### Films that contain nitrogen: calculated minimum direct gap and electron affinity

Listed below are 8 films that contain nitrogen together with their minimum direct gap and electron affinity. These quantities were computed at the PBEsol level, and GPAW was used for all calculations. The structures used here were obtained from a preceding relaxation with PBE.

| crystal | crystal structure | film | minimum direct gap (eV) | electron affinity (eV) |
|---|---|---|---|---|
| NbNO(110) | I4_1md | 4.2 Å | 1.0 | 4.6 |
| ZnGeN2(100) | Pna2_1 | 8.3 Å | 1.2 | 4.5 |
| InAlN2(11-20) | – | 7 Å, Al at the surface | 1.1 | 4.5 |
| GaN(110) | zinc blende | 6.4 Å | 1.7 | 4.3 |
| BN(110) | zinc blende | 5.1 Å | 3.3 | 4.0 |
| Al2PN(11-20) | R3m | 6.9 Å | 1.3 | 4.0 |
| Al5In2N7(11-20) | – | 11 Å, In at the surface | 1.3 | 3.9 |
| Si2N2O(010) | Cmc2_1 | 5.5 Å | 2.7 | 3.8 |

On the whole, crystals with a larger electron affinity are found to have a smaller minimum direct gap. An exception is found for GaN(110) and Al2PN(11-20). The electron affinity of GaN(110) is larger (4.3 eV against 4.0 eV), yet its minimum direct gap is larger (1.7 eV against 1.3 eV). The mean minimum direct gap amounts to 1.2 eV for the 3 crystals that contain aluminium and to 2.0 eV for the others. The minimum direct gap ranges from 1.0 eV for NbNO(110) to 3.3 eV for BN(110).